# Lattice parameter a and formation energy for a set of crystals of space group R3m that contain carbon

Below are 10 crystals of space group R3m that contain carbon with their lattice parameter a and formation energy. Each value was calculated in VASP 6.6.1 with AM05.

```
crystal	a (Å)	formation energy (eV/atom)
TaVMoC2	3.020	-0.418
SiC	3.078	-0.261
TaSiC2	3.186	0.116
TiSiC2	3.169	-0.047
HfSiC2	3.279	-0.002
Hf3VWC5	3.143	-0.658
ZrSiC2	3.284	0.054
Hf2Sn2Pb3C3	3.496	0.991
Ge2PbC	3.893	0.711
Ge2Sn2Pb3C3	3.647	0.962
```

Sorting by lattice parameter a roughly sorts by formation energy too. Crystals with a larger lattice parameter a mostly have a higher formation energy. One exception is Ge2PbC. It has a larger lattice parameter a than Hf2Sn2Pb3C3 (3.893 Å against 3.496 Å), but its formation energy is lower (0.711 eV/atom against 0.991 eV/atom). Hf2Sn2Pb3C3 has the highest formation energy in the table, 0.991 eV/atom. Hf3VWC5 has the lowest formation energy, -0.658 eV/atom. 3 crystals in the table contain lead. Their mean formation energy is 0.888 eV/atom, against -0.174 eV/atom for the rest.